For 13 point defects in crystals that contain silicon, the maximum shift of a host atom and defect formation energy were calculated with SevenNet-0 using SevenNet, and the results are collected in the table below.

```
crystal    crystal structure                                                       defect  max. shift of a host atom (Å)  defect formation energy (eV)
Mg4SiGeO8               P3m1                            Ge interstitial, cell of 29 atoms                          0.446                          4.62
W2MoSi6                 C222                          Si-on-Mo antisite, cell of 36 atoms                          0.051                          2.33
SiGe4                   Imma                            Si interstitial, cell of 31 atoms                          1.317                          2.24
HfSi                    Pnma                                 Hf vacancy, cell of 31 atoms                          0.066                          1.47
YbSi                    Cmcm                                 Yb vacancy, cell of 31 atoms                          0.116                          0.97
SiGe4SnN8               C2/m            Sn-on-Ge antisite (4-fold site), cell of 28 atoms                          0.148                          0.58
TiSi                    Pnma                             B interstitial, cell of 33 atoms                          0.124                          0.02
Si7Ge3                  Imm2            Ge-on-Si antisite (site 4 of 4), cell of 30 atoms                          0.046                         -0.02
SiGe5                   P3m1                          Ge-on-Si antisite, cell of 24 atoms                          0.046                         -0.02
SiGeSn2                  R3m  Si-on-Sn antisite (next to 1 Si and 3 Sn), cell of 28 atoms                          0.654                         -0.27
SiSn                    Imm2            Si-on-Sn antisite (site 3 of 3), cell of 30 atoms                          0.221                         -0.56
Si5Sn3                  Pmm2                             F interstitial, cell of 33 atoms                          0.059                         -2.01
Y2SiGeO7                  Cm                          Si-on-Ge antisite, cell of 55 atoms                          0.129                         -3.43
```

No clear relationship between the maximum shift of a host atom and the defect formation energy emerges from this table. Defect energies are given for neutral defects, with atoms exchanged with the pure elements.